Computed band gaps for crystals that contain antimony

This table lists the band gaps of 10 crystals that contain antimony, calculated with WC in SIESTA. The structures used here come from an earlier relaxation with PBEsol. No calculation is needed for the mean atomic mass, since the formula fixes it.

```
crystal	structure	mean atomic mass (u)	band gap (eV)
Ca3AgAu2Sb2P	Pm	99.62	0.0
In5SbAs2P2	Imm2	90.77	0.0
GaSb2As3	P3m1	89.67	0.0
Ga3Sb2As	Imm2	87.94	0.0
AlGa2Sb2As	P3m1	80.81	0.2
FeMoSbP	P3m1	76.13	0.0
Ga5SbAs2P2	Imm2	68.22	0.5
CaSbCN	R3m	46.96	0.3
Al5SbAs2P2	Imm2	46.85	0.9
Mg6SbPN2	P4/mmm	32.66	1.2
```

Crystals with a larger band gap tend to have a lower mean atomic mass. AlGa2Sb2As doesn't follow this tendency: its band gap is larger than that of FeMoSbP (0.2 eV against 0.0 eV), yet its mean atomic mass is higher (80.81 u against 76.13 u). Here the band gap falls steadily as one element moves down its group: Al5SbAs2P2 0.9 eV, Ga5SbAs2P2 0.5 eV, In5SbAs2P2 0.0 eV.